### Computed values: band gap, volume per atom and effective hole mass of crystals that contain nitrogen

Each row is one of 10 crystals that contain nitrogen. The band gap, volume per atom and effective hole mass come from calculations with r2SCAN+D3(BJ). The program was the unnamed code.

| crystal | structure | band gap (eV) | volume per atom (Å³) | hole mass (mₑ) |
|---|---|---|---|---|
| H4SeCN2 | Pmc2_1 | 3.215 | 11.6 | 1.1 |
| HfGe5N8 | I-4 | 1.999 | 11.9 | 1.1 |
| FeSn2C6N6 | P-3 | 3.807 | 15.7 | 2.7 |
| Sc2AlInN4 | Cm | 1.708 | 10.8 | 0.6 |
| InAlN2 | P3m1 | 1.396 | 12.8 | 0.5 |
| ScGaN2 | P3m1 | 2.660 | 12.7 | 2.6 |
| YScGaN3 | P3m1 | 1.165 | 11.6 | 0.7 |
| Al2GaB3N6 | P-6m2 | 1.252 | 12.5 | 0.5 |
| H9C12S2NO | P2_1/c | 2.819 | 10.7 | 1.9 |
| AlGa2In3N6 | Cm | 1.095 | 13.1 | 0.4 |

On the whole, a crystal with a larger band gap also has a larger effective hole mass. This is a tendency, not a law. Compare H4SeCN2 and ScGaN2. H4SeCN2 has the larger band gap, 3.215 eV against 2.660 eV. But its effective hole mass, 1.1 mₑ, is smaller than the 2.6 mₑ of ScGaN2. The same happens with InAlN2 and YScGaN3. Of the two, InAlN2 has the larger band gap: 1.396 eV as against 1.165 eV. But the effective hole mass of InAlN2 is smaller than that of YScGaN3, at 0.5 mₑ as against 0.7 mₑ.